Project table of crystals of three elements with shear modulus, Poisson's ratio and density

The table below lists the shear modulus, Poisson's ratio and density of 9 crystals of three elements, all calculated with SevenNet-l3i5 in SevenNet.

| crystal | structure | shear modulus (GPa) | Poisson's ratio | density (g/cm³) |
|---|---|---|---|---|
| CoRu2Sn | P4_2/mmc | 33 | 0.427 | 10.685 |
| ZrHf3O8 | C2/c | 41 | 0.386 | 9.164 |
| ZrNb3O8 | Cmmm | 53 | 0.400 | 6.354 |
| Sc3AlN4 | Pm | 58 | 0.323 | 3.544 |
| AlInO3 | R-3c | 61 | 0.341 | 6.143 |
| HfTaW4 | F-43m | 66 | 0.375 | 16.827 |
| AlInMo6 | Pm-3 | 70 | 0.373 | 9.276 |
| HfWO4 | Pc | 71 | 0.351 | 10.047 |
| Si7GeC8 | R3m | 125 | 0.247 | 3.536 |

- No crystal in the table has a shear modulus above that of Si7GeC8 (125 GPa) or below that of CoRu2Sn (33 GPa).
- If you sort by Poisson's ratio, you will see the shear modulus fall as the Poisson's ratio rises for most of the crystals, though not for every one.
- An exception to watch for is AlInMo6. Its Poisson's ratio of 0.373 is above the 0.323 of Sc3AlN4, and still its shear modulus (70 GPa) is higher than that of Sc3AlN4 (58 GPa).